Crystals of space group P4/mmm: volume per atom and density

For 7 crystals of space group P4/mmm, we collect here the volume per atom and density as obtained from PBE calculations carried out in VASP. Unlike the other columns, the mean atomic mass is fixed by the formula and needs no calculation.

```
crystal,volume per atom (Å³),mean atomic mass (u),density (g/cm³)
TaVN2,10.0,64.98,10.8
CdS,19.9,72.23,6.0
CuGe3Sb2I,26.3,93.12,5.9
Sr2Ca,53.0,71.77,2.2
NaCu,18.3,43.27,3.9
BaY,43.2,113.12,4.3
Al5Co3Ru2,12.5,51.38,6.8
```

The highest density in the table belongs to TaVN2 (10.8 g/cm³), and the lowest to Sr2Ca (2.2 g/cm³). Crystals with a higher density tend to have a smaller volume per atom. Not every pair follows this pattern. Although CuGe3Sb2I has a higher density than NaCu, 5.9 g/cm³ versus 3.9 g/cm³, its volume per atom of 26.3 Å³ is larger than that of NaCu, which is 18.3 Å³. Although CuGe3Sb2I has the larger volume per atom, it is the denser of the two because its atoms are heavier on average, 93.12 u against 43.27 u for NaCu. Since density is the mean atomic mass divided by the volume per atom, this difference in mass accounts for the result.